# Lattice parameter a and minimum optical phonon frequency of crystals of space group Imm2 that contain selenium

Here we compare 10 crystals of space group Imm2 that contain selenium by their lattice parameter a and minimum optical phonon frequency. Every value comes from a PET-MAD-S 1.6+D3(BJ) calculation in UPET.

| crystal | a (Å) | min. optical phonon at Γ (cm⁻¹) |
|---|---|---|
| W2TeSe3 | 3.35 | 16.66 |
| W3MoSe2S6 | 3.21 | 15.35 |
| Cd4HgTe4Se | 4.56 | 17.12 |
| Zn5TeSeS3 | 3.94 | 51.18 |
| Mo2TeSe3 | 3.36 | 25.00 |
| Be2HgTe2Se | 4.01 | 36.17 |
| Mg2HgTe2Se | 4.48 | 24.33 |
| CdHg4TeSe4 | 4.41 | 19.98 |
| Zn5Hg2Te6Se | 4.32 | 22.11 |
| MgZn4Se4S | 3.97 | 50.81 |

The minimum optical phonon frequency ranges from 15.35 cm⁻¹ for W3MoSe2S6 up to 51.18 cm⁻¹ for Zn5TeSeS3. The lattice parameters a scatter without a clear trend when we order the crystals by minimum optical phonon frequency. The mean minimum optical phonon frequency reaches 41.37 cm⁻¹ in the 3 crystals that contain zinc and 22.09 cm⁻¹ in the remaining crystals.